### Films that contain iron: mean nearest-neighbour distance and surface energy

This section treats 17 films that contain iron. The table gives their mean nearest-neighbour distance and surface energy, each computed with r2SCAN in VASP.

```
crystal         crystal structure    film  mean nearest-neighbour distance (Å)  surface energy (J/m²)
TiFe(110)               CsCl type  16.5 Å                               2.4964                  2.910
FeCo3(111)             Cu3Au type   6.0 Å                               2.4623                  2.470
FeS2(100)                    Pnnm   6.6 Å                               2.1178                  2.048
FePdTe2(10-10)              P-3m1  10.3 Å                               2.7273                  0.443
GaFe(110)               CsCl type  10.2 Å                               2.5396                  0.772
RbFeCl3(10-10)           P6_3/mmc  12.2 Å                               2.6444                  0.110
FeSi(001)                   P2_13   4.4 Å                               2.3203                  1.968
FeSi2(110)               fluorite   9.4 Å                               2.2894                  1.665
NbFeSb(110)          half-Heusler  10.4 Å                               2.4706                  2.119
Al3Fe2(001)                I4/mmm   7.1 Å                               2.4045                  1.286
TaFeO4(001)                P2_1/c  10.2 Å                               1.9160                  1.306
TaFeSb(110)          half-Heusler  10.4 Å                               2.4836                  2.228
Zr2Fe(101)                 I4/mcm   8.3 Å                               2.5270                  1.930
Fe2O3(0001)                  R-3c   8.8 Å                               1.8732                  1.880
FeB2(100)                    Pnma   4.8 Å                               1.7682                  2.747
LiFeO2(001)              I4_1/amd   6.1 Å                               2.0113                  0.950
MnFe(110)               CsCl type   5.9 Å                               2.4641                  2.134
```

In this table the mean nearest-neighbour distance and the surface energy show no clear relation.